Minimum optical phonon frequency and elastic constant C12 across crystals that contain scandium

For 14 crystals that contain scandium we calculated the minimum optical phonon frequency and elastic constant C12 with PBEsol in the unnamed code, and the results are gathered in the table below.

```
crystal              min. optical phonon at Γ (cm⁻¹)  C12 (GPa)
YSc2Al2N5 (R-3m)                                  96      130.2
YSc4N5 (R-3m)                                    116      101.3
Y2ScAlO6 (R3)                                    157      152.4
ScInO3 (R-3c)                                   -155      185.9
ScAlN2 (P3m1)                                    209      120.2
Sc3Sb2S (P-3m1)                                  100       43.3
ScAlBi2O6 (R3)                                    98      147.4
Sc2AgAuO4 (P-6m2)                                 43       72.4
ScTaMnCo (P4mm)                                  109      128.8
ScFe2 (cubic Laves)                              196      117.5
Y2ScAlO6 (P-6m2)                                 102      131.8
ScBiO4 (I-4)                                      70       -1.2
ScAlAu (P6_3mc)                                   42       93.4
ScAl3C3 (P-6m2)                                  108      150.8
```

In this table the minimum optical phonon frequency and the elastic constant C12 show no clear relation to each other. The elastic constant C12 ranges from -1.2 GPa for ScBiO4 up to 185.9 GPa for ScInO3. Sc3Sb2S and Y2ScAlO6 (P-6m2) match closely in minimum optical phonon frequency (100 cm⁻¹ versus 102 cm⁻¹) but are well apart in elastic constant C12, where Sc3Sb2S has 43.3 GPa and Y2ScAlO6 (P-6m2) has 131.8 GPa.

Where the table gives a negative phonon frequency, the value is really imaginary, and this tells us that the structure as written is not stable.